The net spin moment per atom and formation energy given below for 14 crystals of three elements were obtained from PBE+U calculations performed with VASP.

```json
[
  {"crystal": "SrVF5", "structure": "C2/c", "net moment per atom (μB)": 0.0, "formation energy (eV/atom)": -3.691},
  {"crystal": "KVF6", "structure": "P4_2/mcm", "net moment per atom (μB)": 0.0, "formation energy (eV/atom)": -3.018},
  {"crystal": "CaV4O7", "structure": "C2/c", "net moment per atom (μB)": 0.7, "formation energy (eV/atom)": -2.575},
  {"crystal": "ZrFe2O5", "structure": "Cmcm", "net moment per atom (μB)": 0.0, "formation energy (eV/atom)": -2.487},
  {"crystal": "Li5GdO4", "structure": "Pmmn", "net moment per atom (μB)": 0.7, "formation energy (eV/atom)": -2.384},
  {"crystal": "Fe3Si2O8", "structure": "P2_1/c", "net moment per atom (μB)": 0.0, "formation energy (eV/atom)": -2.370},
  {"crystal": "K3Mn6O13", "structure": "C2/m", "net moment per atom (μB)": 0.9, "formation energy (eV/atom)": -1.836},
  {"crystal": "Mn3CdO6", "structure": "Cmmm", "net moment per atom (μB)": 1.1, "formation energy (eV/atom)": -1.758},
  {"crystal": "Na4Fe3O6", "structure": "C2/m", "net moment per atom (μB)": 0.0, "formation energy (eV/atom)": -1.592},
  {"crystal": "CrNi5O8", "structure": "R-3m", "net moment per atom (μB)": 0.7, "formation energy (eV/atom)": -1.280},
  {"crystal": "GdGa4Cu", "structure": "Cmcm", "net moment per atom (μB)": 1.2, "formation energy (eV/atom)": -0.383},
  {"crystal": "Eu3Ag6Pb5", "structure": "Pmmn", "net moment per atom (μB)": 1.5, "formation energy (eV/atom)": -0.244},
  {"crystal": "EuAu2B2", "structure": "Fddd", "net moment per atom (μB)": 1.4, "formation energy (eV/atom)": 0.090},
  {"crystal": "Gd9W4Sb", "structure": "P6_3/mmc", "net moment per atom (μB)": 5.0, "formation energy (eV/atom)": 0.091}
]
```

Gd9W4Sb shows the highest formation energy of all entries, 0.091 eV/atom. At the other end of the range lies SrVF5, with -3.691 eV/atom. As a rule, though not in every case, the formation energy is higher for crystals whose net spin moment per atom is larger. CaV4O7 and Na4Fe3O6 provide a counterexample. The net spin moment per atom of CaV4O7 is larger (0.7 μB against 0.0 μB), but the formation energy of CaV4O7 is lower (-2.575 eV/atom against -1.592 eV/atom). Another such case involves K3Mn6O13 and CrNi5O8. Here K3Mn6O13 has the larger net spin moment per atom (0.9 μB versus 0.7 μB), whereas its formation energy (-1.836 eV/atom) is lower than that of CrNi5O8 (-1.280 eV/atom). A mean formation energy of -3.095 eV/atom is found for the 3 crystals that contain vanadium, and a mean of -1.287 eV/atom for all others.